# Crystals of the Cu3Au type: density of states near the Fermi level, degree of spin polarisation near the Fermi level and maximum atomic spin moment

The density of states near the Fermi level, degree of spin polarisation near the Fermi level and maximum atomic spin moment in the following table were computed in VASP with TPSS, for 6 crystals of the Cu3Au type. I should mention that the geometries were relaxed with PBEsol before these calculations were done.

| crystal | DOS within 0.2 eV of the Fermi level (states/eV per atom) | degree of spin polarisation (%) | max. spin moment of an atom (μB) |
|---|---|---|---|
| MnNi3 | 0.9 | 5.18 | 3.16 |
| CoPd3 | 1.6 | 68.36 | 2.06 |
| MnCo3 | 1.3 | 43.30 | 2.28 |
| Fe3Pt | 1.1 | 50.59 | 2.64 |
| FePd3 | 0.8 | 48.10 | 3.27 |
| MnPt3 | 0.7 | 23.78 | 3.71 |

CoPd3 has the highest density of states near the Fermi level in the table, 1.6 states/eV per atom, and MnPt3 the lowest, 0.7 states/eV per atom. There is no exception here: the crystals follow the opposite order in density of states near the Fermi level to the one in maximum atomic spin moment.